Table of bulk modulus and band gap for crystals of three elements

This table gathers calculated bulk modulus and band gap for 10 crystals of three elements. The calculations were done in the unnamed plane-wave code with r2SCAN+D3(BJ)-ATM.

| crystal | bulk modulus (GPa) | band gap (eV) |
|---|---|---|
| Al2PN (R3m) | 124.5 | 0.0 |
| SnSiO4 (Cmmm) | 263.5 | 3.1 |
| ZrSi3O8 (P2/m) | 284.1 | 1.8 |
| Zn2SnO4 (spinel) | 177.5 | 1.1 |
| Hg2TeSe (P-4m2) | 46.7 | 0.0 |
| Ge3Sn3As8 (R-3m) | 64.1 | 0.0 |
| ZrHfO4 (Cmmm) | 222.8 | 4.2 |
| Ga3Sb2As (I-4m2) | 60.5 | 0.4 |
| SiGeO4 (P-42_1m) | 285.2 | 4.0 |
| Au2BrF (I4_1md) | 25.2 | 1.1 |

Crystals with a larger band gap mostly have a higher bulk modulus as well. Au2BrF and Al2PN go against this. Although Au2BrF has the larger band gap of the two, 1.1 eV against 0.0 eV, its bulk modulus is lower, 25.2 GPa against 124.5 GPa.

ZrHfO4 and ZrSi3O8 are another exception: ZrHfO4 has the larger band gap (4.2 eV against 1.8 eV), yet its bulk modulus is lower, at 222.8 GPa compared with 284.1 GPa. The 5 crystals that contain oxygen have a mean band gap of 2.8 eV, the others one of 0.3 eV.